## Calculated density, minimum optical phonon frequency and volume per atom for a set of crystals that contain ruthenium

The density, minimum optical phonon frequency and volume per atom of 16 crystals that contain ruthenium were determined by MACE-MPA-0 calculations in MACE and are presented below. Unlike the other columns, the mean atomic mass is determined by the formula alone and not by the calculations.

```
crystal,density (g/cm³),min. optical phonon at Γ (cm⁻¹),mean atomic mass (u),volume per atom (Å³)
NbRuSb (half-Heusler),8.879,186.4,105.25,19.68
Pt2Ru3 (P-3m1),13.772,-54.7,138.67,16.72
ZrRu2W (P4/mmm),11.963,58.8,119.30,16.56
TiNbRu2 (P4/mmm),9.324,108.0,85.73,15.27
RuW (WC type),15.623,77.1,142.45,15.14
AgRuSO (R3m),7.594,-74.4,64.25,14.05
Co3Ag2Ru (P3m1),9.889,39.7,82.27,13.81
Al2NiPtRu (I4mm),9.909,111.0,81.76,13.70
NiRuGe2 (P2_1),9.257,98.5,76.26,13.68
Sr2HfRuO6 (I4/m),6.893,-36.0,55.08,13.27
PtIrRu3Si5 (P4mm),10.514,-83.8,83.09,13.12
Al3NiCuRu (P3m1),6.506,115.2,50.71,12.94
RuPbO3 (cubic perovskite),9.215,-52.2,71.25,12.84
HfRu2PbO6 (P4/mmm),9.344,-222.1,68.38,12.15
RuPC (Pmm2),7.031,-120.1,48.02,11.34
Ta2RuN3 (P-6),12.756,-74.2,84.17,10.96
```

The density generally follows the mean atomic mass, being higher in crystals whose mean atomic mass is higher. This tendency is not without exceptions. Although NbRuSb has the higher mean atomic mass (105.25 u against 81.76 u for Al2NiPtRu), its density of 8.879 g/cm³ is lower than that of Al2NiPtRu, 9.909 g/cm³. The atoms of NbRuSb are heavier on average than those of Al2NiPtRu, yet NbRuSb is less dense. The explanation lies in the space they occupy, since the volume per atom of 19.68 Å³ for NbRuSb exceeds the 13.70 Å³ of Al2NiPtRu. The density ranges from 6.506 g/cm³ for Al3NiCuRu to 15.623 g/cm³ for RuW. The phonon frequencies are tabulated with imaginary values reported as negative numbers. Any such value signals that the structure is not stable in this configuration.